What follows is a table of 10 films with (11-20) faces. For each, the surface energy and work function come from calculations with PBE, carried out in GPAW.

```
crystal           crystal structure   film  surface energy (J/m²)  work function (eV)
Ti(11-20)                       hcp  8.8 Å                  1.882                3.21
ZrHf3(11-20)                  P-6m2  6.4 Å                  1.813                3.13
Sc2TaNbN4(11-20)              P-6m2  6.2 Å                  2.748                3.33
SiC(11-20)                     P3m1  4.6 Å                  2.457                4.83
NbVN2(11-20)                  P-6m2  7.2 Å                  2.790                4.03
Ba2N(11-20)                    R-3m  4.0 Å                  0.169                1.74
CoRh(11-20)                    R-3m  5.3 Å                  2.186                4.48
MoB2(11-20)                    R-3m  9.1 Å                  3.034                4.85
Y3C2I(11-20)                  P-3m1  3.7 Å                  0.892                2.21
Ti2CN(11-20)                   R-3m  9.1 Å                  3.154                3.63
```

Of all the crystals in the table, MoB2(11-20) has the largest work function, at 4.85 eV, and Ba2N(11-20) has the smallest, at 1.74 eV. The work function and the surface energy are broadly linked, in that crystals with a larger work function mostly show a higher surface energy. One exception is SiC(11-20). Its work function of 4.83 eV is larger than the 3.63 eV of Ti2CN(11-20), but its surface energy, at 2.457 J/m², is lower than that of Ti2CN(11-20), at 3.154 J/m².